Listed below are 14 point defects in crystals that contain hafnium. Their distance to the site's neighbours and change in volume per atom were calculated in the unnamed code with PBEsol.

| crystal | crystal structure | defect | mean distance to neighbours (Å) | change in volume (%) |
|---|---|---|---|---|
| HfTiSi4 | F222 | Mo-doped, cell of 36 atoms | 2.67 | -1.6 |
| MgHfTiO5 | Amm2 | V-doped, cell of 48 atoms | 1.97 | -1.6 |
| ZrHfN | Pmn2_1 | Ta-doped, cell of 24 atoms | 2.18 | -1.3 |
| ZrHfTiN3 | P3m1 | Mo-doped, cell of 24 atoms | 2.24 | -1.2 |
| Hf5Te4 | I4/m | Br-doped, cell of 27 atoms | 2.85 | -0.9 |
| Zr3Hf2NbN6 | P3m1 | 11.1% Ta | 2.22 | -0.7 |
| Hf3Ta3BC5 | Cm | 16.7% Ti | 2.23 | -0.5 |
| HfSiC2 | P3m1 | N-doped, cell of 36 atoms | 2.06 | -0.3 |
| HfMoAs2 | Imm2 | Se-doped, cell of 36 atoms | 2.63 | 0.1 |
| ZrHfN2 | P4/mmm | C-doped, +1% biaxial strain in the (001) plane, cell of 32 atoms | 2.26 | 0.3 |
| Hf3N4 | I-43d | 8.33% Pd | 2.37 | 0.5 |
| Zr3HfN4 | C2/m | C-doped, cell of 32 atoms | 2.26 | 0.5 |
| HfNb3O6 | R-3 | Lu-doped, cell of 40 atoms | 2.18 | 0.6 |
| HfTiSiC | Pm | In-doped, cell of 32 atoms | 2.70 | 2.1 |

Change in volume per atom and distance to the site's neighbours show no clear relation in this table. Of all entries, Br-doped Hf5Te4 has the largest distance to the site's neighbours and V-doped MgHfTiO5 the smallest distance to the site's neighbours, with 2.85 Å and 1.97 Å.